Crystals of three elements: Debye temperature, elastic constant C44 and volume per atom

For 14 crystals of three elements I computed the Debye temperature, elastic constant C44 and volume per atom with CHGNet 0.3.0 in the chgnet package, and the results are collected in the table below. The mean atomic mass given in the table is derived from the formula alone.

```json
[
  {"crystal": "ScInO3 (R3c)", "elastic Debye temperature (K)": 451.72, "C44 (GPa)": 56.6, "volume per atom (Å³)": 12.591, "mean atomic mass (u)": 42},
  {"crystal": "NiBiO3 (R3m)", "elastic Debye temperature (K)": 316.56, "C44 (GPa)": 37.7, "volume per atom (Å³)": 12.255, "mean atomic mass (u)": 63},
  {"crystal": "Mn3SO6 (R-3)", "elastic Debye temperature (K)": 475.31, "C44 (GPa)": 41.8, "volume per atom (Å³)": 11.049, "mean atomic mass (u)": 29},
  {"crystal": "GaAlP2 (P-4m2)", "elastic Debye temperature (K)": 289.78, "C44 (GPa)": 23.9, "volume per atom (Å³)": 20.901, "mean atomic mass (u)": 40},
  {"crystal": "CeRh3B (Pm-3m)", "elastic Debye temperature (K)": 209.17, "C44 (GPa)": 13.4, "volume per atom (Å³)": 15.278, "mean atomic mass (u)": 92},
  {"crystal": "Rb2SnF6 (P-3m1)", "elastic Debye temperature (K)": 180.97, "C44 (GPa)": 7.9, "volume per atom (Å³)": 18.522, "mean atomic mass (u)": 45},
  {"crystal": "Mn3Co2O5 (R-3m)", "elastic Debye temperature (K)": 359.98, "C44 (GPa)": 29.5, "volume per atom (Å³)": 10.719, "mean atomic mass (u)": 36},
  {"crystal": "ZnCd3S4 (P-43m)", "elastic Debye temperature (K)": 180.69, "C44 (GPa)": 13.7, "volume per atom (Å³)": 24.669, "mean atomic mass (u)": 66},
  {"crystal": "ZnGeP2 (I-42d)", "elastic Debye temperature (K)": 184.26, "C44 (GPa)": 9.1, "volume per atom (Å³)": 20.520, "mean atomic mass (u)": 50},
  {"crystal": "NaSbO3 (R-3)", "elastic Debye temperature (K)": 321.22, "C44 (GPa)": 16.3, "volume per atom (Å³)": 13.570, "mean atomic mass (u)": 39},
  {"crystal": "BaCd2As2 (P-3m1)", "elastic Debye temperature (K)": 92.67, "C44 (GPa)": 6.0, "volume per atom (Å³)": 28.871, "mean atomic mass (u)": 102},
  {"crystal": "MnGaCo2 (Heusler)", "elastic Debye temperature (K)": 338.07, "C44 (GPa)": 59.1, "volume per atom (Å³)": 11.701, "mean atomic mass (u)": 61},
  {"crystal": "ZnSiP2 (I-42d)", "elastic Debye temperature (K)": 267.09, "C44 (GPa)": 21.5, "volume per atom (Å³)": 19.291, "mean atomic mass (u)": 39},
  {"crystal": "GaAlSb2 (P-4m2)", "elastic Debye temperature (K)": 119.16, "C44 (GPa)": 8.2, "volume per atom (Å³)": 29.822, "mean atomic mass (u)": 85}
]
```

On the whole, a higher elastic constant C44 goes along with a higher Debye temperature in this set. The trend breaks for GaAlP2 relative to NaSbO3, where a higher elastic constant C44 (23.9 GPa rather than 16.3 GPa) comes with a Debye temperature that is lower, namely 289.78 K rather than 321.22 K. The Debye temperature spans from 92.67 K for BaCd2As2 up to 475.31 K for Mn3SO6.